### Shear modulus and elastic constant C12 of crystals that contain silicon

We ran PBE+D3(BJ) calculations in VASP on 10 crystals that contain silicon, and what you see in the table are the resulting shear modulus and elastic constant C12. The mean atomic mass column is just worked out from the formula of each crystal.

| crystal | structure | shear modulus (GPa) | C12 (GPa) | mean atomic mass (u) |
|---|---|---|---|---|
| HfSiSe | P4/nmm | 84.3 | 76.64 | 95 |
| V2MoSiO10 | P-4 | 33.6 | -1.60 | 28 |
| CdSiN2 | R3m | 60.6 | 94.16 | 42 |
| SiPbS4 | P-4m2 | 15.6 | 0.78 | 61 |
| HfSiO | P4/nmm | 119.4 | 116.67 | 74 |
| MgSiN2 | R3m | 83.0 | 105.16 | 20 |
| ZnSiN2 | R3m | 92.4 | 116.42 | 30 |
| SiS2 | I-42d | 21.9 | -1.96 | 31 |
| ZrSiTe | P4/nmm | 60.6 | 50.24 | 82 |
| SiSeS | P3m1 | 31.6 | 41.50 | 46 |

Now compare elastic constant C12 with shear modulus: crystals with a higher elastic constant C12 mostly have a higher shear modulus too. Not every crystal fits, though. CdSiN2 has an elastic constant C12 of 94.16 GPa against 76.64 GPa for HfSiSe, but its shear modulus, at 60.6 GPa, is lower than the 84.3 GPa of HfSiSe.